# Band gaps for a set of crystals that contain arsenic

The band gaps of 9 crystals that contain arsenic are listed below. They were computed with the unnamed code, using HSE06. The structures used here come from an earlier relaxation with r2SCAN. The mean atomic mass depends only on the formula, not on the calculations.

| crystal | structure | mean atomic mass (u) | band gap (eV) |
|---|---|---|---|
| Al2AsN | Cm | 35.72 | 2.3 |
| Al3GaSb2AsP | Pm | 62.51 | 1.4 |
| BaZn2As2 | I4/mmm | 83.59 | 0.3 |
| Ga7As5P2 | R3m | 66.04 | 1.6 |
| AlAs | zinc blende | 50.95 | 2.1 |
| Al3InSbAs3 | Cm | 67.79 | 1.5 |
| Al3SbAsP | Imm2 | 51.43 | 1.7 |
| GaAlAs2 | P3m1 | 61.64 | 1.6 |
| GaInSbAs | P3m1 | 95.31 | 0.0 |

Crystals with a higher mean atomic mass mostly have a smaller band gap. There are exceptions. Ga7As5P2 does not fit the pattern when set beside Al3GaSb2AsP. Its mean atomic mass is higher (66.04 u against 62.51 u). Its band gap is larger (1.6 eV against 1.4 eV). The band gap ranges from 0.0 eV for GaInSbAs to 2.3 eV for Al2AsN.